**Calculated density and mean nearest-neighbour distance of crystals that contain germanium**

Listed here are 12 crystals that contain germanium with their density and mean nearest-neighbour distance, calculated with optB88-vdW in CP2K. The mean atomic mass is not a calculated result. It follows from the formula.

```
crystal          density (g/cm³)  mean atomic mass (u)  mean nearest-neighbour distance (Å)
Si7Ge (P-43m)               2.69                    34                                2.376
Si4Ge (R-3m)                2.92                    37                                2.372
Si3Ge (P-4m2)               3.07                    39                                2.387
Si4GeC3 (P-43m)             3.55                    28                                2.010
Si2GeC (P-4m2)              3.77                    35                                2.093
SiGe (P-6m2)                3.78                    50                                2.420
ZrSi5Ge4C2 (Pm)             4.31                    46                                2.158
GeSnSeS (Pm)                4.80                    76                                2.628
Ge7Sn3 (Cm)                 5.14                    86                                2.577
GeSn5N8 (Pm)                5.62                    56                                2.004
SiGe2Pb (P3m1)              5.76                    95                                2.530
ZrHfSi2Ge2 (C2)             7.36                    79                                2.714
```

The density tends to be higher in crystals whose mean atomic mass is higher. An exception is Si4Ge. Its mean atomic mass is higher than that of Si4GeC3 (37 u against 28 u), but its density is lower: 2.92 g/cm³ against 3.55 g/cm³.

The atoms of Si4Ge occupy more space than those of Si4GeC3 (21.042 Å³ and 12.928 Å³). This explains why Si4Ge is the less dense crystal even though its atoms are heavier. Si3Ge and Si2GeC are also an exception. Si3Ge has the higher mean atomic mass (39 u against 35 u), yet its density is lower (3.07 g/cm³ against 3.77 g/cm³). Density is the mean atomic mass divided by the volume per atom. For Si3Ge, the volume per atom of 21.223 Å³ is above the 15.491 Å³ of Si2GeC. This more than offsets its heavier atoms, so Si3Ge is the less dense crystal. The density is highest for ZrHfSi2Ge2 and lowest for Si7Ge.